A table of band gap and minimum optical phonon frequency for crystals of space group P-6m2

To get a feel for how such data can be read, we start from a table of 7 crystals of space group P-6m2. Their band gap and minimum optical phonon frequency were calculated with PBE in CP2K 2026.2.

| crystal | band gap (eV) | min. optical phonon at Γ (cm⁻¹) |
|---|---|---|
| SrScGeH | 0.000 | 94.04 |
| TiTaSi2 | 0.000 | 132.09 |
| ZrMoN2 | 0.000 | 123.86 |
| YNbSN2 | 0.176 | 69.25 |
| SiGe | 0.379 | 72.59 |
| ScGaIn2O6 | 1.587 | 74.93 |
| AlBN2 | 2.725 | −251.28 |

In most cases, the crystal with the higher minimum optical phonon frequency of a pair is also the one whose band gap is smaller, so one property tends to fall as the other rises. We should not expect the rule to hold for every pair. For ScGaIn2O6 and YNbSN2, the minimum optical phonon frequency values are 74.93 cm⁻¹ and 69.25 cm⁻¹, so ScGaIn2O6 has the higher one, but the band gap values are 1.587 eV and 0.176 eV, and the band gap of ScGaIn2O6 is larger. Before moving on, check the sign of every phonon frequency in the table. A negative entry is the usual way of writing an imaginary frequency, and such a frequency means the structure is not stable in this form.